Below you'll find volume per atom and net spin moment per atom for 14 crystals of three elements. These are calculated values. I used GPAW with PBEsol.

| crystal | volume per atom (Å³) | net moment per atom (μB) |
|---|---|---|
| MgCo2O3 (P3m1) | 11.306 | 0.96 |
| CoNiPd2 (Cm) | 12.693 | 0.80 |
| NaCrSe2 (R-3m) | 20.157 | 0.75 |
| Mn3W2Si (P6_3/mmc) | 12.372 | 0.64 |
| Co2PtGe (Heusler) | 12.541 | 0.63 |
| NbMn2Al (Heusler) | 13.082 | 0.50 |
| CrSnF6 (R-3) | 14.998 | 0.46 |
| NiWO4 (P2/c) | 10.393 | 0.33 |
| MnMo6Se8 (R-3) | 19.277 | 0.29 |
| MnBO3 (R-3) | 8.781 | 0.20 |
| HfVO4 (R-3m) | 9.740 | 0.17 |
| ScTiCu2 (Pmm2) | 15.182 | 0.09 |
| ZrCo7Si8 (Pmmm) | 11.503 | 0.07 |
| Al5NiW2 (P4/mmm) | 14.311 | 0.03 |

Sorting by volume per atom doesn't put the net spin moments per atom in any clear order. For ZrCo7Si8 the volume per atom is 11.503 Å³, for MgCo2O3 it is 11.306 Å³, so nearly the same. The net spin moment per atom is 0.07 μB for ZrCo7Si8 but 0.96 μB for MgCo2O3. MgCo2O3 has the largest net spin moment per atom, at 0.96 μB. Al5NiW2 has the smallest, at 0.03 μB. The 4 crystals that contain cobalt have a mean net spin moment per atom of 0.61 μB. The others average 0.35 μB.